Calculated formation energy, mean nearest-neighbour distance and longitudinal speed of sound of 8 crystals of two elements are given below. Method: rVV10. Program: the unnamed code. Mean atomic masses are taken from the formulas, not from the calculations.

\begin{tabular}{lrrrrr}
\hline
crystal & structure & formation energy (eV/atom) & mean nearest-neighbour distance (Å) & mean atomic mass (u) & longitudinal speed of sound (km/s) \\
\hline
BN & wurtzite & -1.211 & 1.5728 & 12.4 & 15.9 \\
BP & zinc blende & -0.426 & 1.9768 & 20.9 & 11.3 \\
TeSe5 & C2 & -0.003 & 2.5099 & 87.1 & 3.0 \\
ZrSe2 & Pca2\_1 & -1.195 & 2.6796 & 83.1 & 4.4 \\
TeSe & C2 & -0.018 & 2.6900 & 103.3 & 2.9 \\
ZrSe2 & I4\_1/amd & -1.175 & 2.6954 & 83.1 & 4.1 \\
ZrSe2 & P2\_1/c & -1.227 & 2.6961 & 83.1 & 3.9 \\
Te5Se & C2 & -0.002 & 2.8192 & 119.5 & 2.9 \\
\hline
\end{tabular}

Longitudinal speed of sound and mean atomic mass tend to move in opposite directions: where longitudinal speed of sound is higher, mean atomic mass is mostly lower. Mean longitudinal speed of sound: 2.9 km/s for the 3 crystals that contain tellurium, 7.9 km/s for the rest.